Calculated Poisson's ratio, mean nearest-neighbour distance, transverse speed of sound and longitudinal speed of sound for crystals that contain chlorine

Listed are 13 crystals that contain chlorine with their Poisson's ratio, mean nearest-neighbour distance, transverse speed of sound and longitudinal speed of sound, as calculated with PBE in VASP 6.6.1. The calculations do not establish that these crystals can all be made. Some have never existed outside of paper.

```
crystal,Poisson's ratio,mean nearest-neighbour distance (Å),transverse speed of sound (km/s),longitudinal speed of sound (km/s)
Cs2PbCl6 (Fm-3m),0.2870,2.8531,1.065,1.9
Cs2LaAgCl6 (Fm-3m),0.3718,2.9986,1.314,2.9
Na4Br3Cl (Pm-3m),0.2556,2.9730,2.049,3.6
CsK3Cl4 (R-3m),0.2747,3.2488,1.893,3.4
Na3LiBr2Cl2 (Cmm2),0.3991,2.5775,1.309,3.2
CsRbSnCl6 (F-43m),0.2824,2.7580,1.234,2.2
Li6BrClO2 (P4/mmm),0.2082,2.1201,3.803,6.3
ZnGeCl6 (R-3),0.2789,2.3680,2.097,3.8
Sc2PCl3 (P4/mmm),0.2565,2.5441,3.602,6.3
BaTeCNCl (P2_1/m),0.2732,2.0844,1.477,2.6
CsRbCl2 (R-3m),0.2796,3.4133,1.522,2.8
RbCdCl3 (cubic perovskite),0.3113,2.8599,1.961,3.7
NaAgCl2 (P4/mmm),0.3457,2.8121,1.737,3.6
```

The transverse speed of sound is highest for Li6BrClO2, at 3.803 km/s, and lowest for Cs2PbCl6, at 1.065 km/s. A higher transverse speed of sound generally goes with a higher longitudinal speed of sound in this set. BaTeCNCl departs from this. Its transverse speed of sound is higher than that of Na3LiBr2Cl2 (1.477 km/s against 1.309 km/s), yet its longitudinal speed of sound is lower (2.6 km/s against 3.2 km/s). The mean transverse speed of sound is 1.406 km/s for the 5 crystals that contain caesium and 2.254 km/s for the remainder.